Crystals of space group I4_1md, maximum zone-centre phonon frequency without LO shift, shear modulus and transverse speed of sound

Here are calculated maximum zone-centre phonon frequency without LO shift, shear modulus and transverse speed of sound for 7 crystals of space group I4_1md. The calculations were done with PET-MAD-S 1.6 in UPET 0.3.1.

```
crystal  max. phonon at Γ, no LO shift (cm⁻¹)  shear modulus (GPa)  transverse speed of sound (km/s)
NbP                                     359.1                 97.8                             3.899
TaAs                                    250.8                 92.1                             2.741
NbAs                                    271.2                 85.9                             3.289
B2TeS2                                  751.3                 64.9                             3.947
NaLuSeS                                 265.1                 39.2                             2.616
CaCuAs                                  226.2                 35.6                             2.699
LuAgSeS                                 265.1                 29.0                             1.984
```

Of all entries, B2TeS2 has the highest maximum zone-centre phonon frequency without LO shift, at 751.3 cm⁻¹, and CaCuAs has the lowest, at 226.2 cm⁻¹. As a rule, the higher the transverse speed of sound, the higher the maximum zone-centre phonon frequency without LO shift, although the trend is not strict. CaCuAs does not fit the trend. Compared with LuAgSeS, its transverse speed of sound is higher (2.699 km/s against 1.984 km/s), while its maximum zone-centre phonon frequency without LO shift is lower (226.2 cm⁻¹ against 265.1 cm⁻¹). NbP and B2TeS2 have nearly the same transverse speed of sound (3.899 km/s and 3.947 km/s), but clearly different maximum zone-centre phonon frequencies without LO shift (359.1 cm⁻¹ and 751.3 cm⁻¹).